**Computed formation energy and maximum atomic spin moment, crystals that contain manganese**

For 9 crystals that contain manganese, the table shows formation energy and maximum atomic spin moment. These are results of PBEsol calculations run in GPAW. Mean atomic mass is not a calculated result. It follows from the formula.

```
crystal,structure,formation energy (eV/atom),mean atomic mass (u),max. spin moment of an atom (μB)
TiMnO4,Cmmm,-2.3652,28,2.662
ScMnFeBiO6,R3,-1.8628,46,3.458
MnFeCo2P2,Pmn2_1,-0.6604,48,2.476
MnTlF3,cubic perovskite,-1.9994,63,4.455
Mn2Cd4Se3S3,P3m1,-0.4782,74,4.203
Mn3TeSe2,P3m1,0.0112,75,3.924
Mn3Zn2Au,P-3m1,0.1617,82,3.343
Mn3ZnTe4,P-43m,0.0319,93,4.155
LuMn6Sn6,P6/mmm,-0.1678,94,2.200
```

The maximum atomic spin moment ranges from 2.200 μB for LuMn6Sn6 to 4.455 μB for MnTlF3. In this set, the mean atomic mass does not follow the maximum atomic spin moment in any clear way.